## Calculated lattice parameter a and density of states near the Fermi level of crystals of space group Pm-3n

I ran r2SCAN calculations in the unnamed code for 11 crystals of space group Pm-3n, and the table below gives the lattice parameter a and density of states near the Fermi level that came out of them.

| crystal | a (Å) | DOS within 0.2 eV of the Fermi level (states/eV per atom) |
|---|---|---|
| GaMo3 | 4.939 | 0.44 |
| Cr3Ga | 4.554 | 0.66 |
| GaRe3 | 4.887 | 0.71 |
| Cr3Ge | 4.546 | 0.71 |
| Re3Sn | 5.039 | 0.98 |
| Ta3Au | 5.210 | 1.38 |
| Nb3Au | 5.217 | 1.42 |
| Cr3Rh | 4.593 | 1.49 |
| V3Au | 4.840 | 1.60 |
| Ru3As | 4.840 | 1.61 |
| V3Ga | 4.753 | 1.71 |

Between the density of states near the Fermi level and the lattice parameter a I can see no clear relation in this table. Averaged over the 3 crystals that contain chromium, the lattice parameter a is 4.564 Å, compared with 4.966 Å for the rest. Take V3Au 4.840 Å, Nb3Au 5.217 Å, Ta3Au 5.210 Å, where one element moves down its group and the rest stay the same. The lattice parameter a changes direction along the way.